Crystals that contain hafnium: volume per atom and density

Below are volume per atom and density for 14 crystals that contain hafnium. The values come from PBEsol calculations run in VASP 6.6.1. Mean atomic mass is a property of the formula, not a result of these runs.

\begin{tabular}{lrrrr}
\hline
crystal & structure & mean atomic mass (u) & volume per atom (Å³) & density (g/cm³) \\
\hline
Zr3Hf3AlSn & R-3 & 119.4 & 20.8 & 9.537 \\
Hf3SnS8 & I-42m & 75.9 & 20.0 & 6.293 \\
ZrHf5Ga2N2 & Cm & 115.1 & 16.1 & 11.858 \\
ZrHfAl2Ni2 & Amm2 & 73.5 & 15.4 & 7.931 \\
MgZrHfO5 & Amm2 & 46.8 & 13.2 & 5.872 \\
HfGe2SnO6 & I4/m & 53.8 & 12.5 & 7.139 \\
ZrHf4C5 & R-3m & 86.5 & 12.3 & 11.667 \\
Zr4HfCN4 & R3m & 61.1 & 11.9 & 8.520 \\
ZrHf2SnO8 & Pm & 57.9 & 11.5 & 8.346 \\
Hf4MoN5 & R-3m & 88.0 & 11.0 & 13.251 \\
HfTiRu2O8 & P2/m & 46.4 & 10.9 & 7.044 \\
Hf2Mo2CN3 & R-3m & 75.4 & 10.8 & 11.609 \\
Hf3Mo2N5 & R-3m & 79.7 & 10.7 & 12.334 \\
Hf3Nb2Mo3N8 & Pm & 70.1 & 10.7 & 10.899 \\
\hline
\end{tabular}

13.251 g/cm³ for Hf4MoN5 is the highest density listed. The lowest is 5.872 g/cm³, for MgZrHfO5. As a rule, where the mean atomic mass is higher, the density is higher too. The tendency does not always hold. For Zr3Hf3AlSn, the mean atomic mass is higher than for Hf3Mo2N5 (119.4 u against 79.7 u), and still its density is lower (9.537 g/cm³ against 12.334 g/cm³). The heavier atoms of Zr3Hf3AlSn would raise its density, but they take up more room: 20.8 Å³ per atom, versus 10.7 Å³ for Hf3Mo2N5. Since density is mean atomic mass over volume per atom, this is what makes Zr3Hf3AlSn the less dense crystal. Split the table into the 4 crystals that contain molybdenum and the rest. The mean density is 12.023 g/cm³ in the first group and 8.421 g/cm³ in the second. Compare Hf3SnS8 (mean atomic mass 75.9 u, density 6.293 g/cm³) with Hf2Mo2CN3 (mean atomic mass 75.4 u, density 11.609 g/cm³). Close in the first, clearly apart in the second.